# Computed change in volume per atom, distance to the site's neighbours and substitution energy for titanium-doped crystals

The table below lists the change in volume per atom, distance to the site's neighbours and substitution energy of 7 titanium-doped crystals, all calculated with MACE-MPA-0 in MACE.

```
crystal	crystal structure	defect	change in volume (%)	mean distance to neighbours (Å)	substitution energy (eV)
LaAl2BiO6	R32	Ti-doped, cell of 40 atoms	-1.24	2.06	-2.2
NaYF4	R-3m	Ti-doped, cell of 24 atoms	-4.41	2.17	3.4
Ta4NbC5	C2/m	Ti-doped, cell of 30 atoms	-0.62	2.22	-0.9
HfTaNbC3	I4mm	Ti-doped, cell of 30 atoms	-0.60	2.24	-0.7
MnAl6	Cmcm	Ti-doped, cell of 28 atoms	3.53	2.65	0.9
TaNb3Al12	Pmmm	Ti-doped, cell of 32 atoms	-0.01	2.79	0.1
HfOs2	P6_3/mmc	Ti-doped, cell of 36 atoms	-0.47	3.07	0.5
```

There is a general tendency for the distance to the site's neighbours to be larger in crystals whose change in volume per atom is larger. Ti-doped MnAl6 and Ti-doped HfOs2 go against this: Ti-doped MnAl6 has the larger change in volume per atom of the two (3.53 % against −0.47 %), yet its distance to the site's neighbours is smaller (2.65 Å against 3.07 Å). Of all the crystals in the table, Ti-doped HfOs2 shows the largest distance to the site's neighbours (3.07 Å) and Ti-doped LaAl2BiO6 the smallest (2.06 Å).

Each defect is taken as neutral, and its energy is referred to the pure elements as the source and sink of atoms.